### Computed mean nearest-neighbour distance, density of states near the Fermi level and surface energy for films with (001) faces that contain aluminium

For 10 films with (001) faces that contain aluminium I calculated mean nearest-neighbour distance, density of states near the Fermi level and surface energy with PBE. The runs were done in the unnamed code, and the results are in the table.

| crystal | crystal structure | film | mean nearest-neighbour distance (Å) | DOS within 0.2 eV of the Fermi level (states/eV per atom) | surface energy (J/m²) |
|---|---|---|---|---|---|
| Al(001) | fcc | 12.1 Å | 2.849 | 0.4 | 0.955 |
| MnCrAlSb(001) | P2_1 | 5.0 Å | 2.635 | 0.9 | 0.896 |
| Al6Co(001) | C2/m | 19.0 Å | 2.604 | 0.5 | 0.953 |
| Mn2AlSb(001) | P2_1 | 4.9 Å | 2.581 | 0.6 | 0.923 |
| AlCu3(001) | Pmmn | 9.1 Å | 2.553 | 0.3 | 1.281 |
| AlCu(001) | C2/m | 21.6 Å | 2.524 | 0.3 | 1.029 |
| Al2Co(001) | I4/mmm | 4.1 Å | 2.520 | 1.4 | 1.554 |
| Al2Cu2Pt(001) | C2/m | 8.9 Å | 2.490 | 0.3 | 1.438 |
| Al4Ni3(001) | C2/m | 9.1 Å | 2.397 | 0.6 | 1.402 |
| AlCo(001) | P2_13 | 9.2 Å | 2.387 | 1.2 | 2.138 |

There is an inverse tendency between surface energy and mean nearest-neighbour distance. Where the surface energy is higher, the mean nearest-neighbour distance is mostly smaller. Al(001) goes against this: its surface energy is higher than that of Mn2AlSb(001) (0.955 J/m² against 0.923 J/m²), yet its mean nearest-neighbour distance is larger (2.849 Å against 2.581 Å). The largest mean nearest-neighbour distance in the table belongs to Al(001) (2.849 Å), the smallest to AlCo(001) (2.387 Å).